### Change in volume per atom, distance to the site's neighbours and density of states near the Fermi level of point defects in crystals that contain copper, calculated values

For 11 point defects in crystals that contain copper, we calculated the change in volume per atom, distance to the site's neighbours and density of states near the Fermi level with PBEsol, using the unnamed plane-wave code. The results are given below.

```
crystal      crystal structure                      defect  change in volume (%)  mean distance to neighbours (Å)  DOS within 0.4 eV of the Fermi level (states/eV per atom)
ZnCu7                     P2/m  Fe-doped, cell of 32 atoms                -0.002                             2.54                                                      0.365
CuSn                 NiAs type                      25% In                -0.683                             2.68                                                      0.306
Al5FeCu4                P4/mmm  Co-doped, cell of 40 atoms                -0.047                             2.45                                                      0.311
Cu2AuPd6Sn3               Pmmm                      25% Ga                 1.444                             2.81                                                      0.427
CuAsS                     Pnma                       25% P                -2.454                             2.30                                                      0.114
AlCuPt2                 P4/mmm  Ni-doped, cell of 32 atoms                -0.208                             2.67                                                      0.313
Al6CoCu2Ir3               Amm2                    16.7% Ru                -0.186                             2.72                                                      0.353
CuAg5Sn2                    Pm                      20% Au                 0.222                             2.93                                                      0.262
CuAg2Sn                 Pmn2_1  In-doped, cell of 32 atoms                -0.289                             2.87                                                      0.269
NiCu2Ag                 P2_1/m                    12.5% Li                 0.401                             2.56                                                      0.581
Cu3Pd               Cu3Au type                    8.33% Au                 3.126                             2.65                                                      0.378
```

A higher density of states near the Fermi level is, in most cases, accompanied by a larger change in volume per atom. Compared with CuAg5Sn2 with 20% Au, Ni-doped AlCuPt2 has a higher density of states near the Fermi level (0.313 states/eV per atom against 0.262 states/eV per atom) but a smaller change in volume per atom (-0.208 % against 0.222 %), contrary to the trend. NiCu2Ag with 12.5% Li and Cu3Pd with 8.33% Au likewise do not follow the tendency. The density of states near the Fermi level is higher for NiCu2Ag with 12.5% Li (0.581 states/eV per atom) than for Cu3Pd with 8.33% Au (0.378 states/eV per atom), whereas the change in volume per atom is smaller for NiCu2Ag with 12.5% Li (0.401 %) than for Cu3Pd with 8.33% Au (3.126 %).